## Computed band gap and density for a set of crystals of space group Amm2

The table below gives the band gap and density for 8 crystals of space group Amm2. All values were obtained from PBE+D3(BJ) calculations carried out in VASP.

| crystal | band gap (eV) | density (g/cm³) |
|---|---|---|
| Ru2BrCl5 | 0.00 | 4.134 |
| In2B4P3N3 | 0.52 | 3.731 |
| Zn5CdS6 | 1.33 | 3.826 |
| Ga2B4P3N3 | 0.68 | 3.116 |
| AgSbPCl | 0.00 | 5.773 |
| Al2B4P3N3 | 0.43 | 2.408 |
| Cu3AuO8 | 0.00 | 6.497 |
| Mn4TeSe3 | 0.00 | 6.420 |

Along the series Al2B4P3N3 0.43 eV, Ga2B4P3N3 0.68 eV, In2B4P3N3 0.52 eV, in which a single element is replaced by the next member down its group, the band gap does not change monotonically. For the majority of entries, a crystal whose density is higher than that of another has a smaller band gap. For Zn5CdS6 and Al2B4P3N3 the trend is reversed: Zn5CdS6 has the higher density of the two (3.826 g/cm³ against 2.408 g/cm³), while its band gap is larger (1.33 eV against 0.43 eV).